### The ionisation energy and band gap of films that contain aluminium

The table below lists the ionisation energy and band gap of 18 films that contain aluminium, all of which were calculated with r2SCAN+rVV10 in VASP 6.6.1. All calculations start from structures that had previously been relaxed with PBE.

```
crystal              crystal structure                    film  ionisation energy (eV)  band gap (eV)
AlGaAsN(11-20)                     R3m                   5.3 Å                    5.05           0.83
Sc4Al3Ga2N9(10-10)                   –  8 Å, Ga at the surface                    5.46           0.24
AlHO2(110)                        Pnma                   6.9 Å                    6.24           3.73
AlIn3P4(010)                        Cm                   8.3 Å                    5.65           1.71
Al3GaSb3As(11-20)                  R3m                   6.5 Å                    5.17           0.30
Al5As2N3(100)                    I-4m2                   7.1 Å                    3.94           0.22
Sc2AlN3(10-10)                       –  8 Å, Sc at the surface                    4.05           1.02
AlNO4(100)                         I-4                   6.9 Å                    7.27           2.69
GaAlN2(11-20)                     P3m1                   9.5 Å                    6.07           2.61
Y2Sc4Al3N9(10-10)                    –   8 Å, Y at the surface                    3.16           0.64
GaAlSb2(11-20)                    P3m1                   4.4 Å                    5.45           1.64
AlGa2Sb2As(010)                   Imm2                   8.6 Å                    4.92           0.95
Al4SbAsP2(010)                      Cm                  10.1 Å                    5.49           0.95
AlAs(110)                  zinc blende                  10.1 Å                    5.64           1.10
Al2O3(100)                        C2/m                  17.4 Å                    7.21           4.91
AlN(10-10)                    P6_3/mmc                  14.3 Å                    4.81           2.14
Lu2Sc4Al3N9(10-10)                   –  8 Å, Lu at the surface                    3.56           0.68
Al5Ga3In2N10(11-20)                  –  8 Å, In at the surface                    5.36           1.56
```

Among these crystals, Al2O3(100) has the largest band gap, at 4.91 eV, while Al5As2N3(100) has the smallest, at 0.22 eV. There is a general tendency for the ionisation energy to be higher where the band gap is larger, even if not every crystal follows it. This tendency does not hold everywhere. Sc2AlN3(10-10) has a larger band gap than Sc4Al3Ga2N9(10-10) (1.02 eV against 0.24 eV), yet its ionisation energy of 4.05 eV is lower than the 5.46 eV of Sc4Al3Ga2N9(10-10). A further exception appears in the comparison of AlN(10-10) with Al4SbAsP2(010), where the larger band gap belongs to AlN(10-10) (2.14 eV as opposed to 0.95 eV) even though the ionisation energy of AlN(10-10), 4.81 eV, is lower than that of Al4SbAsP2(010), 5.49 eV. The 3 crystals that contain oxygen have a mean band gap of 3.78 eV, against 1.11 eV for the remaining ones.